For 12 crystals of two elements, the maximum zone-centre phonon frequency without LO shift, minimum direct gap, mean nearest-neighbour distance and minimum optical phonon frequency have been calculated with r2SCAN+D3(BJ), using VASP 6.6.1. The results are collected in the table below.

<table>
<tr><th>crystal</th><th>max. phonon at Γ, no LO shift (cm⁻¹)</th><th>minimum direct gap (eV)</th><th>mean nearest-neighbour distance (Å)</th><th>min. optical phonon at Γ (cm⁻¹)</th></tr>
<tr><td>SnSe2 (CdI2 type)</td><td>250.91</td><td>1.5</td><td>2.713</td><td>123</td></tr>
<tr><td>WO2 (R3m)</td><td>735.74</td><td>1.7</td><td>2.041</td><td>498</td></tr>
<tr><td>SiI4 (P-43m)</td><td>385.95</td><td>2.3</td><td>2.438</td><td>40</td></tr>
<tr><td>SnS2 (P4_2/nmc)</td><td>396.39</td><td>1.5</td><td>2.414</td><td>38</td></tr>
<tr><td>P2O3 (Fd-3m)</td><td>903.41</td><td>4.6</td><td>1.651</td><td>96</td></tr>
<tr><td>MoO2 (R3m)</td><td>730.65</td><td>1.6</td><td>2.028</td><td>479</td></tr>
<tr><td>As2Se3 (C2/m)</td><td>252.89</td><td>0.8</td><td>2.483</td><td>45</td></tr>
<tr><td>AsI3 (P6_3)</td><td>209.33</td><td>2.3</td><td>2.593</td><td>33</td></tr>
<tr><td>BeTe (P-3m1)</td><td>479.54</td><td>3.0</td><td>2.450</td><td>44</td></tr>
<tr><td>BTe (P-3m1)</td><td>999.56</td><td>2.8</td><td>1.988</td><td>95</td></tr>
<tr><td>Bi2O3 (Fd-3m)</td><td>631.44</td><td>3.0</td><td>2.117</td><td>36</td></tr>
<tr><td>V2O5 (P2_1/m)</td><td>1125.25</td><td>2.1</td><td>1.698</td><td>106</td></tr>
</table>

Crystals with a larger mean nearest-neighbour distance tend to have a lower maximum zone-centre phonon frequency without LO shift, although the relation is not strict. SnSe2 and AsI3 form an exception: the larger mean nearest-neighbour distance belongs to SnSe2 (2.713 Å, compared with 2.593 Å), whereas its maximum zone-centre phonon frequency without LO shift (250.91 cm⁻¹) is higher than that of AsI3 (209.33 cm⁻¹). Among all entries, the mean nearest-neighbour distance is largest for SnSe2, with 2.713 Å, and smallest for P2O3, with 1.651 Å.